Table of outward shift of the neighbours, maximum shift of a host atom and defect formation energy for antimony vacancies

Calculations with r2SCAN+D3(BJ) in VASP gave the outward shift of the neighbours, maximum shift of a host atom and defect formation energy of the 12 antimony vacancies listed here.

```
crystal	crystal structure	defect	mean outward shift of neighbours (Å)	max. shift of a host atom (Å)	defect formation energy (eV)
Sb2Se3	Pnma	Sb vacancy (6-fold site), cell of 39 atoms	-0.050	0.393	2.97
Sb4Se3S3	P2_1/m	Sb vacancy (next to 3 S and 3 Se), cell of 39 atoms	0.059	0.563	2.84
BiSb3Te6	R3m	Sb vacancy (site 2 of 3), cell of 29 atoms	-0.007	0.122	2.04
BiSb5Te9	P3m1	Sb vacancy (site 3 of 5), cell of 44 atoms	-0.029	0.167	1.91
ScSb3Te2Se4	R3m	Sb vacancy (site 2 of 3), cell of 29 atoms	-0.073	0.192	1.89
BiSb5Te5S4	Cm	Sb vacancy (site 4 of 5), cell of 29 atoms	0.092	0.673	1.85
BiSbTe2Se	R3m	Sb vacancy (site 1 of 2), cell of 29 atoms	0.003	0.232	1.80
ScSb3Te4Se2	Pm	Sb vacancy (site 2 of 3), cell of 29 atoms	0.132	0.624	1.72
Sb4Te5Se	C2/m	Sb vacancy (next to 1 Se and 5 Te), cell of 29 atoms	-0.019	0.221	1.61
Sb6Te7Se2	C2/m	Sb vacancy (site 2 of 2), cell of 29 atoms	0.063	0.345	1.52
Bi3Sb3Se4S2	P3m1	Sb vacancy (site 3 of 3), cell of 35 atoms	0.050	0.472	1.04
SbS	P-3m1	Sb vacancy (site 1 of 3), cell of 35 atoms	0.069	0.475	1.03
```

A larger maximum shift of a host atom mostly went together with a larger outward shift of the neighbours. An exception was the Sb vacancy in Sb2Se3: its maximum shift of a host atom of 0.393 Å was larger than the 0.122 Å of the Sb vacancy in BiSb3Te6, yet its outward shift of the neighbours, -0.050 Å, was smaller than that of the Sb vacancy in BiSb3Te6, -0.007 Å. The Sb vacancy in ScSb3Te4Se2 showed the largest outward shift of the neighbours in the table (0.132 Å), while the smallest outward shift of the neighbours, -0.073 Å, was found for the Sb vacancy in ScSb3Te2Se4.